Below are minimum direct gap and refractive index for 6 crystals that contain nitrogen. All numbers come from PBE calculations run in VASP.

\begin{tabular}{lrr}
\hline
crystal & minimum direct gap (eV) & long-wavelength refractive index \\
\hline
ScBN2 (P3m1) & 2.1 & 2.8 \\
WN2 (P6\_3/mmc) & 1.7 & 3.8 \\
AgNO3 (R3m) & 2.2 & 1.8 \\
Al7GaN8 (Pm) & 3.7 & 2.2 \\
ScGaN2 (R3m) & 2.1 & 2.6 \\
RbMgScN2 (P-4m2) & 2.1 & 2.2 \\
\hline
\end{tabular}

The minimum direct gap ranges from 1.7 eV for WN2 to 3.7 eV for Al7GaN8. Crystals with a larger minimum direct gap mostly have a lower refractive index, though not in every case. Al7GaN8 and AgNO3 go against this: Al7GaN8 has the larger minimum direct gap (3.7 eV against 2.2 eV), yet its refractive index is higher, 2.2 against 1.8.